Below, the net spin moment per atom and band gap of 6 crystals of three elements are shown. These values were obtained from mBJ calculations in VASP 6.6.1. Before these calculations, the structures had been relaxed with r2SCAN+rVV10. The mean atomic mass was not calculated here. It is given by the chemical formula alone.

\begin{tabular}{lrrr}
\hline
crystal & net moment per atom (μB) & mean atomic mass (u) & band gap (eV) \\
\hline
NiSb2F12 (P-1) & 0.1 & 35.35 & 5.2 \\
MnSb2F12 (P-1) & 0.3 & 35.10 & 4.2 \\
NiPS3 (C2/m) & 0.0 & 37.17 & 2.2 \\
CrSiSe3 (R-3) & 0.6 & 63.40 & 1.6 \\
CrSiS3 (R-3) & 0.6 & 35.25 & 1.5 \\
CrSiTe3 (R-3) & 0.6 & 92.58 & 1.0 \\
\hline
\end{tabular}

The band gap ranges from 1.0 eV for CrSiTe3 to 5.2 eV for NiSb2F12. When the crystals are compared, a larger net spin moment per atom is usually matched by a smaller band gap. NiSb2F12 is an exception. Its net spin moment per atom is larger than that of NiPS3 (0.1 μB against 0.0 μB). Yet its band gap, 5.2 eV, is larger than that of NiPS3, 2.2 eV. The crystals that contain chromium number 3. A mean band gap of 1.4 eV is found for them, against 3.9 eV for the rest. Consider CrSiS3 1.5 eV, CrSiSe3 1.6 eV, CrSiTe3 1.0 eV. One element is replaced by the next one down its group. The band gap does not change in one direction.